## Computed values of lattice parameter a and minimum optical phonon frequency for crystals with the cubic perovskite structure

For each of 11 crystals with the cubic perovskite structure, we calculated the lattice parameter a and minimum optical phonon frequency with SCAN, using VASP, and the results are collected in the table below.

| crystal | a (Å) | min. optical phonon at Γ (cm⁻¹) |
|---|---|---|
| SrZrO3 | 4.14 | -71 |
| BaSnO3 | 4.13 | 144 |
| BaZrO3 | 4.21 | 98 |
| MgTiO3 | 3.81 | -251 |
| KMgCl3 | 4.94 | 48 |
| SrSnO3 | 4.06 | 77 |
| TiGeO3 | 3.86 | -239 |
| KMgH3 | 3.97 | 184 |
| KMgF3 | 3.96 | 170 |
| TaPbO3 | 4.04 | 53 |
| SrTiO3 | 3.91 | 123 |

There is no obvious tendency connecting lattice parameter a and minimum optical phonon frequency in this table, so one cannot be used to guess the other. In lattice parameter a, SrZrO3 and BaSnO3 hardly differ (4.14 Å and 4.13 Å). In minimum optical phonon frequency, on the other hand, they are clearly different (-71 cm⁻¹ and 144 cm⁻¹). The phonon frequencies in the table include negative values. By convention these represent imaginary frequencies, which indicate that this form of the structure is not stable.